For 9 films with (110) faces, the table gives the surface energy, mean nearest-neighbour distance, electron affinity and ionisation energy as calculated with r2SCAN in the unnamed plane-wave code.

| crystal | crystal structure | film | surface energy (J/m²) | mean nearest-neighbour distance (Å) | electron affinity (eV) | ionisation energy (eV) |
|---|---|---|---|---|---|---|
| InSb(110) | zinc blende | 4.6 Å | 0.371 | 2.7908 | 3.70 | 5.01 |
| CuI(110) | zinc blende | 6.3 Å | 0.103 | 2.5539 | 3.80 | 5.04 |
| Cu2SiS3(110) | Cmc2_1 | 16.3 Å | 0.454 | 2.1570 | 4.06 | 5.44 |
| CuBSe2(110) | I-42d | 5.6 Å | 0.300 | 2.0867 | 4.52 | 5.53 |
| Mg2SbN3(110) | Cmc2_1 | 15.4 Å | 1.756 | 1.9901 | 4.05 | 5.62 |
| TiO2(110) | C2/m | 3.6 Å | 0.666 | 1.8099 | 4.20 | 7.85 |
| MgSiO3(110) | Cmcm | 7.7 Å | 1.826 | 1.7600 | 2.77 | 6.24 |
| Mn2As2O7(110) | C2/m | 5.2 Å | 0.612 | 1.7557 | 4.27 | 6.36 |
| SiO2(110) | rutile | 6.0 Å | 1.100 | 1.6918 | 3.41 | 8.49 |

The surface energy ranges from 0.103 J/m² for CuI(110) to 1.826 J/m² for MgSiO3(110). A higher surface energy mostly goes with a smaller mean nearest-neighbour distance. Mg2SbN3(110) runs against this tendency: its surface energy is higher than that of Mn2As2O7(110) (1.756 J/m² vs. 0.612 J/m²), but its mean nearest-neighbour distance is larger (1.9901 Å vs. 1.7557 Å). The 3 crystals that contain copper have a mean surface energy of 0.286 J/m², the others one of 1.055 J/m².